The table lists 10 crystals of space group P-42m together with their mean nearest-neighbour distance and formation energy, as calculated with PBEsol in CP2K. The mean atomic mass needs no calculation, since the formula fixes it.

```
crystal     mean nearest-neighbour distance (Å)  formation energy (eV/atom)  mean atomic mass (u)
GeSnC6                                     1.77                        1.28                 32.93
YAlGa2N4                                   1.98                       -0.94                 38.92
Li6WSiS8                                   2.27                       -0.96                 31.88
Li6WGeS8                                   2.31                       -0.87                 34.66
Li6WSnS8                                   2.37                       -0.83                 37.54
Al2GaInP4                                  2.40                       -0.44                 45.30
Si6GeSn                                    2.42                        0.10                 44.98
Al2GaInSb4                                 2.71                       -0.09                 90.69
BaLi2I4                                    2.86                       -1.54                 94.12
GeSnPb6                                    2.88                        0.28                179.32
```

As a rough rule here, the larger the mean nearest-neighbour distance, the higher the mean atomic mass. Compare Li6WGeS8 with YAlGa2N4. The mean nearest-neighbour distance is larger for Li6WGeS8 (2.31 Å against 1.98 Å), but the mean atomic mass of Li6WGeS8 is lower (34.66 u against 38.92 u). With a mean nearest-neighbour distance of 2.86 Å for BaLi2I4 and 2.88 Å for GeSnPb6, the two are close, yet the mean atomic mass is 94.12 u for BaLi2I4 and 179.32 u for GeSnPb6. Here is the mean nearest-neighbour distance along one group: Li6WSiS8 2.27 Å, Li6WGeS8 2.31 Å, Li6WSnS8 2.37 Å. It increases at every step.